**Tungsten vacancies in crystals that contain sulfur: calculated maximum shift of a host atom and outward shift of the neighbours**

We consider 8 tungsten vacancies in crystals that contain sulfur. Their maximum shift of a host atom and outward shift of the neighbours were calculated at the r2SCAN+D3(BJ) level with VASP and are listed in the table.

| crystal | crystal structure | defect | max. shift of a host atom (Å) | mean outward shift of neighbours (Å) |
|---|---|---|---|---|
| TaWTeS3 | P3m1 | W vacancy, cell of 23 atoms | 0.30 | -0.10 |
| WSeS | P-6m2 | W vacancy (next to 3 S and 3 Se), cell of 35 atoms | 0.15 | 0.01 |
| W2TeSeS2 | P3m1 | W vacancy (next to 3 S and 3 Se), cell of 23 atoms | 0.14 | 0.01 |
| NbW2MoS8 | Pmm2 | W vacancy (site 1 of 2), cell of 23 atoms | 0.11 | 0.04 |
| W2SeS3 | R3m | W vacancy (next to 6 S), cell of 23 atoms | 0.10 | 0.03 |
| WS2 | P6_3/mmc | W vacancy, cell of 23 atoms | 0.09 | 0.02 |
| W2Se3S | P3m1 | W vacancy (next to 6 Se), cell of 23 atoms | 0.09 | -0.02 |
| WMoS4 | Pmma | W vacancy, cell of 23 atoms | 0.06 | 0.00 |

The maximum shift of a host atom ranges from 0.06 Å for the W vacancy in WMoS4 to 0.30 Å for the W vacancy in TaWTeS3. The data give no clear sign that the outward shift of the neighbours depends on the maximum shift of a host atom.